# Elastic constant C12, formation energy, elastic constant C33 and elastic constant C44 of crystals of three elements

The table lists the elastic constant C12, formation energy, elastic constant C33 and elastic constant C44 of 6 crystals of three elements, calculated with PBE in the unnamed code.

| crystal | structure | C12 (GPa) | formation energy (eV/atom) | C33 (GPa) | C44 (GPa) |
|---|---|---|---|---|---|
| Cs2RbF3 | I4/mmm | 17.49 | -2.635 | 39 | 9 |
| Cs2RbBr3 | I4/mmm | 10.59 | -1.860 | 24 | 3 |
| Mn2NiO3 | P-3m1 | 137.30 | -1.077 | 209 | 46 |
| Y5Si3Ge | P6_3/mcm | 65.31 | -0.689 | 104 | 45 |
| MgAgP | P-62m | 71.56 | -0.298 | 129 | 12 |
| Si14GePb | P-42m | 51.59 | 0.093 | 136 | 65 |

Crystals with a higher formation energy mostly had a higher elastic constant C44 as well. One exception was MgAgP: its formation energy was higher than that of Mn2NiO3 (-0.298 eV/atom against -1.077 eV/atom), yet its elastic constant C44 was lower (12 GPa against 46 GPa). Si14GePb had the highest formation energy in the table (0.093 eV/atom), and Cs2RbF3 had the lowest formation energy (-2.635 eV/atom).